**Maximum atomic spin moment, density of states near the Fermi level, distance to the site's neighbours and change in volume per atom across point defects in crystals that contain nickel**

I ran PBEsol calculations in VASP on 17 point defects in crystals that contain nickel, and the table below collects their maximum atomic spin moment, density of states near the Fermi level, distance to the site's neighbours and change in volume per atom.

```
crystal,crystal structure,defect,max. spin moment of an atom (μB),DOS within 0.4 eV of the Fermi level (states/eV per atom),mean distance to neighbours (Å),change in volume (%)
NiS2,Pa-3,"Pt-doped, cell of 24 atoms",0.1,0.70,2.4103,2.29
Al4CoNiPt2,Amm2,"25% Cu, +1.5% biaxial strain in the (001) plane",0.3,0.45,2.7352,-1.13
Al2CoNi,Cmmm,"Ga-doped, +0.5% biaxial strain in the (001) plane, cell of 32 atoms",0.3,0.54,2.6851,1.39
Fe2CoNiB4,Pm,12.5% Ga,0.4,0.48,2.2430,1.53
Co3Ni3Sb2,P4mm,16.7% Cu,0.6,0.85,2.6013,0.79
Ni,hcp,2.78% Pt,0.7,1.64,2.5052,1.58
ZnNi2O4,I4_1/a,"Ga-doped, cell of 28 atoms",0.9,0.51,1.8780,0.15
Ni7Ag,Fm-3m,3.57% Co,1.8,1.53,2.5021,0.01
FeCo4Ni3,P3m1,25% Ga,2.0,1.13,2.5122,4.02
Fe3CoNiPt,P4mm,16.7% Al,2.8,0.90,2.5921,1.06
FeCoNiPt,Pmmm,25% Zn,2.9,0.80,2.6080,1.36
Fe3CoNiPd,P4mm,16.7% Al,2.9,0.89,2.5247,0.79
FeNi5Pt2,P4/mmm,10% Pd,2.9,1.22,2.6132,2.37
MnNi2Sn,Heusler,12.5% In,3.5,0.66,2.6027,0.00
NiCu3,Cu3Au type,16.7% Mn,3.5,0.40,2.5183,2.16
MnNi,CsCl type,12.5% Pt,3.5,0.79,2.5648,3.26
MnFeNi4Pd2,P4/mmm,"25% Cu, +0.5% biaxial strain in the (001) plane",3.5,0.80,2.5085,-1.84
```

Ni with 2.78% Pt and MnFeNi4Pd2 with 25% Cu share almost the same distance to the site's neighbours, at 2.5052 Å and 2.5085 Å, but their maximum atomic spin moment differs, 0.7 μB for Ni with 2.78% Pt and 3.5 μB for MnFeNi4Pd2 with 25% Cu. Sorting by distance to the site's neighbours does not bring the maximum atomic spin moment into any recognisable order.